The table lists 10 crystals that contain gallium with their volume per atom and density. All values were calculated with SCAN in VASP.

<table>
<tr><th>crystal</th><th>structure</th><th>volume per atom (Å³)</th><th>density (g/cm³)</th></tr>
<tr><td>ScGaN2</td><td>P4/mmm</td><td>10.6</td><td>5.610</td></tr>
<tr><td>GaF3</td><td>R-3c</td><td>11.4</td><td>4.626</td></tr>
<tr><td>Ga2In2AsN3</td><td>Pm</td><td>15.9</td><td>6.339</td></tr>
<tr><td>SrGa2Ir3</td><td>P6/mmm</td><td>17.1</td><td>12.982</td></tr>
<tr><td>GaAlAs2</td><td>P4/mmm</td><td>18.5</td><td>5.538</td></tr>
<tr><td>MgSc2Ga2</td><td>P4/mbm</td><td>19.7</td><td>4.273</td></tr>
<tr><td>GaInAs2</td><td>Pmn2_1</td><td>25.4</td><td>5.468</td></tr>
<tr><td>KGaIn2</td><td>F-43m</td><td>25.9</td><td>5.419</td></tr>
<tr><td>GaTlSb2</td><td>P4/mmm</td><td>26.5</td><td>8.122</td></tr>
<tr><td>GaIn2Sb3</td><td>I-4m2</td><td>32.7</td><td>5.629</td></tr>
</table>

No clear link between the density and the volume per atom appears in these results. The density follows from the mean atomic mass over the volume per atom. For mass in u and volume in Å³, the factor 1.6605 converts the result to g/cm³.